### Crystals that contain gallium: band gaps

For 13 crystals that contain gallium, the table gives the band gaps as calculated with revPBE+D3(BJ) in Quantum ESPRESSO. The geometries come from an earlier relaxation with PBEsol. The mean atomic mass comes from the formula alone, not from the calculations.

```
crystal             band gap (eV)  mean atomic mass (u)
Zn2Al3GaO8 (Cm)               2.5                  29.2
Ga3InO6 (R-3)                 2.3                  42.0
Ga4AsN3 (P-43m)               0.0                  49.5
Ga5SbP4 (I-4m2)               0.8                  59.4
Ga2AsP (Pmn2_1)               1.0                  61.3
Al3Ga2Sb2As3 (R3m)            0.0                  68.9
GaIn2AsP2 (Imm2)              0.5                  72.7
Ga5SbAs4 (I-4m2)              0.3                  77.0
GaIn2As3 (Imm2)               0.0                  87.4
GaSb (wurtzite)               0.2                  95.7
Ga3In3Sb4As2 (Cm)             0.0                  99.2
LiGa3Tl3Bi (P4mm)             0.0                 129.8
GaBi (zinc blende)            0.0                 139.4
```

Crystals with a higher mean atomic mass mostly have a smaller band gap. Ga5SbAs4 and Ga4AsN3 run against this tendency. Ga5SbAs4 has the higher mean atomic mass, 77.0 u against 49.5 u, but its band gap, 0.3 eV, is larger than the 0.0 eV of Ga4AsN3.